For 11 films with (11-20) faces, the electron affinity, ionisation energy and minimum direct gap were calculated with PW91 using SIESTA 5.4.2. The results are collected in the following table.

| crystal | crystal structure | film | electron affinity (eV) | ionisation energy (eV) | minimum direct gap (eV) |
|---|---|---|---|---|---|
| Cd2SeS(11-20) | R-3m | 8.0 Å | 4.8 | 5.096 | 0.29 |
| In2PN(11-20) | P3m1 | 7.8 Å | 4.6 | 5.261 | 0.75 |
| Al2Ga5In3N10(11-20) | – | 8 Å, Al at the surface | 4.6 | 5.611 | 1.05 |
| CdHgTeSe(11-20) | R3m | 9.1 Å | 4.2 | 5.277 | 1.13 |
| Al2PN(11-20) | R3m | 6.9 Å | 3.8 | 5.185 | 1.39 |
| Ga5In3Bi2N10(11-20) | – | 8 Å, Bi at the surface | 3.2 | 4.666 | 1.49 |
| ZnCdTe2(11-20) | R3m | 9.0 Å | 3.7 | 5.366 | 1.62 |
| Si(11-20) | P6_3/mmc | 9.5 Å, H-capped | 3.5 | 4.890 | 1.81 |
| MgZnO2(11-20) | P3m1 | 4.9 Å | 3.4 | 5.613 | 2.25 |
| MgTe(11-20) | wurtzite | 20.5 Å | 3.3 | 5.851 | 2.55 |
| MgSe(11-20) | wurtzite | 6.3 Å | 3.2 | 6.035 | 2.82 |

- As a rule, the crystals whose electron affinity is larger are those whose minimum direct gap is smaller. The tendency is not without exceptions.
- Not every pair follows the trend, however. MgZnO2(11-20) has a larger electron affinity than Ga5In3Bi2N10(11-20), with 3.4 eV compared with 3.2 eV, but its minimum direct gap of 2.25 eV is larger than the 1.49 eV of Ga5In3Bi2N10(11-20).
- Averaged over the 3 crystals that contain magnesium, the minimum direct gap is 2.54 eV. For the others, the average is 1.19 eV.